Data brief: band gaps of crystals of space group I4/mcm that contain gallium

Below are band gaps of 8 crystals of space group I4/mcm that contain gallium. None of the values is measured. They were computed in SIESTA 5.4.2 with PBEsol. Before these calculations, each structure was relaxed with PBE. The formula determines the mean atomic mass. No calculation was involved.

```
crystal	mean atomic mass (u)	band gap (eV)
Ga2Au	112.14	0.00
Ga2Pt	111.51	0.00
Zr2Ga	84.06	0.00
Ga2Pd	81.96	0.00
GaBiO3	65.34	1.18
LuGaO3	58.54	3.48
GaInO3	46.51	0.32
YGaO3	41.33	3.52
```

The 4 crystals that contain oxygen have a mean band gap of 2.12 eV. The others average 0.00 eV. The trend is negative. A larger band gap usually comes with a lower mean atomic mass. GaBiO3 goes against this trend. Its band gap is larger than that of GaInO3, 1.18 eV against 0.32 eV. Yet its mean atomic mass is higher, 65.34 u against 46.51 u.